We calculated the volumes per atom of 15 crystals that contain tellurium with PET-OMAD-S, using UPET. The table shows the results. The mean atomic mass was not calculated with the method above. It follows from the chemical formula.

```
crystal             volume per atom (Å³)  mean atomic mass (u)
BaLiLaTeO6 (F-43m)                  13.2                 50.68
HfGeTe (P4/nmm)                     20.8                126.24
CuGe4Te2Se3 (R3m)                   21.8                 84.62
Cu2HgGeTeSeS2 (Cm)                  22.2                 83.88
Zn6Te2SeS3 (Pmm2)                   22.5                 68.55
Zn5TeSe4 (I-4m2)                    23.5                 77.04
Zn4HgTeSe4 (Imm2)                   24.7                 90.56
Cd8TeSe4S3 (R3m)                    27.5                 89.93
ZnInAsTe (R3m)                      28.2                 95.68
HgPbTe2 (R-3m)                      30.0                165.75
Ag2HgSnTe3S (Cc)                    30.4                118.74
MgHg2Te2S (P3m1)                    30.8                118.79
LiIn2CuTe4 (I-4)                    30.9                101.32
ZnCdHg2Te4 (Cm)                     32.8                136.17
PbSb2Te4 (I-4m2)                    33.5                137.30
```

PbSb2Te4 has the largest volume per atom in the table, 33.5 Å³, and BaLiLaTeO6 has the smallest, 13.2 Å³. The mean atomic mass and the volume per atom tend to rise together: a higher mean atomic mass usually goes with a larger volume per atom. HfGeTe and Cd8TeSe4S3 break the pattern. The mean atomic mass is 126.24 u for HfGeTe and 89.93 u for Cd8TeSe4S3, yet the volume per atom of HfGeTe, 20.8 Å³, is smaller than the 27.5 Å³ of Cd8TeSe4S3.